The table below lists the volume per atom and net spin moment per atom of 8 crystals of space group P4/mmm, all calculated with PBE in VASP.

```
crystal      volume per atom (Å³)  net moment per atom (μB)
DyY2ClO4                    17.28                     0.625
La2VCrO6                    11.93                     0.485
DyBi2ClO4                   17.33                     0.625
Fe2PtRu                     13.71                     1.834
ScAl2Fe4Ni5                 12.22                     0.860
Sr3Fe2CuO6                  13.77                     0.554
MnPtO2                      11.74                     0.000
LuIn3Fe                     21.21                     0.126
```

Comparing the net spin moment per atom with the volume per atom across the table reveals no consistent pattern. The net spin moments per atom range from 0.000 μB for MnPtO2 to 1.834 μB for Fe2PtRu. A mean net spin moment per atom of 0.458 μB is found for the 5 crystals that contain oxygen, against 0.940 μB for all other entries. Not every crystal considered here is necessarily one that can be made, and calculations of this kind do not settle the question. Some exist only on paper.